**Table of crystals of two elements with their maximum zone-centre phonon frequency without LO shift and mean nearest-neighbour distance**

Below you'll find maximum zone-centre phonon frequency without LO shift and mean nearest-neighbour distance for 9 crystals of two elements. These are calculated values (PBEsol, run in Quantum ESPRESSO).

| crystal | structure | max. phonon at Γ, no LO shift (cm⁻¹) | mean nearest-neighbour distance (Å) |
|---|---|---|---|
| WO3 | P4/nmm | 1040.6 | 1.83 |
| Li3Zn | Fm-3m | 380.3 | 2.74 |
| NiSi2 | fluorite | 329.8 | 2.33 |
| Ti3Pt | Pm-3n | 313.3 | 2.56 |
| MgZn | Fd-3m | 277.9 | 2.81 |
| AuIr | CsCl type | 178.6 | 2.72 |
| Hg2S | Pn-3m | 174.5 | 2.58 |
| AuHg | NiAs type | 170.2 | 2.78 |
| CuCl | zinc blende | 168.9 | 2.29 |

At the top end for mean nearest-neighbour distance is MgZn with 2.81 Å. At the bottom is WO3 with 1.83 Å. In this set, knowing the maximum zone-centre phonon frequency without LO shift doesn't tell you much about the mean nearest-neighbour distance.